Each row of the table is one of 10 point defects in crystals that contain antimony. The columns give the maximum shift of a host atom, outward shift of the neighbours and defect formation energy. All entries were obtained with MACE-MPA-0 in MACE 0.3.16.

| crystal | crystal structure | defect | max. shift of a host atom (Å) | mean outward shift of neighbours (Å) | defect formation energy (eV) |
|---|---|---|---|---|---|
| Ga2SbAs | R3m | As vacancy, cell of 27 atoms | 2.6 | −0.7 | 2.0 |
| Al2In4Sb5P | P3m1 | Al vacancy (next to 3 P and 1 Sb), cell of 35 atoms | 2.3 | −0.4 | 1.5 |
| Al4Sb2AsP | R3m | As vacancy, cell of 31 atoms | 1.6 | −0.5 | 3.0 |
| ScGeSbTe4 | – | Te-on-Sc antisite, sheet, cell of 28 atoms | 1.3 | −0.1 | 2.5 |
| K2Hg2BiSb | P-6m2 | Bi vacancy, cell of 23 atoms | 0.4 | −0.4 | 0.5 |
| Al2GaSb3 | P3m1 | Al vacancy (site 3 of 4), cell of 35 atoms | 0.3 | −0.3 | 1.7 |
| Sr2SbCl | P3m1 | Sb vacancy, cell of 35 atoms | 0.2 | 0.0 | 3.3 |
| GeSb4Te7 | P-3m1 | Te vacancy (site 3 of 4), cell of 35 atoms | 0.2 | 0.1 | 1.1 |
| Ga6SbAs3P2 | P3m1 | P-on-Ga antisite (site 5 of 6), cell of 36 atoms | 0.2 | 0.0 | 2.1 |
| In4Sb2AsP | P3m1 | Sb-on-As antisite, −0.75% biaxial strain in the (0001) plane, cell of 32 atoms | 0.2 | 0.1 | 0.4 |

The outward shift of the neighbours and the maximum shift of a host atom tend to move in opposite directions. This holds for most entries. Compare the Al vacancy in Al2In4Sb5P with the As vacancy in Al4Sb2AsP. The Al vacancy in Al2In4Sb5P has the larger outward shift of the neighbours of the two, −0.4 Å against −0.5 Å. Its maximum shift of a host atom is still larger, 2.3 Å against 1.6 Å. This pair is an exception. All defects are taken as neutral. Atoms are exchanged with the pure elements.